Table of band gap, density and mean nearest-neighbour distance for crystals that contain oxygen

This table contains 7 crystals that contain oxygen. For each, the band gap, density and mean nearest-neighbour distance were calculated with PBEsol in the unnamed code.

| crystal | band gap (eV) | density (g/cm³) | mean nearest-neighbour distance (Å) |
|---|---|---|---|
| Li2O (Pnma) | 5.662 | 2.177 | 1.94 |
| SrZrO3 (R-3c) | 3.700 | 5.486 | 2.17 |
| ZrGeO4 (P4/mmm) | 0.000 | 6.250 | 2.12 |
| La2TiNiO6 (Fm-3m) | 0.811 | 6.874 | 2.08 |
| BaSrIrO4 (I4mm) | 0.000 | 8.019 | 2.15 |
| ScVPb2O6 (P4/mmm) | 0.000 | 8.111 | 2.08 |
| Cd2HgO3 (R-3m) | 0.000 | 8.775 | 2.14 |

Crystals with a higher density tend to have a smaller band gap. La2TiNiO6 and ZrGeO4 depart from this tendency. The density of La2TiNiO6 is higher (6.874 g/cm³ against 6.250 g/cm³), but its band gap is larger (0.811 eV against 0.000 eV). The density ranges from 2.177 g/cm³ for Li2O to 8.775 g/cm³ for Cd2HgO3. Band gaps calculated with PBEsol are usually smaller than measured ones.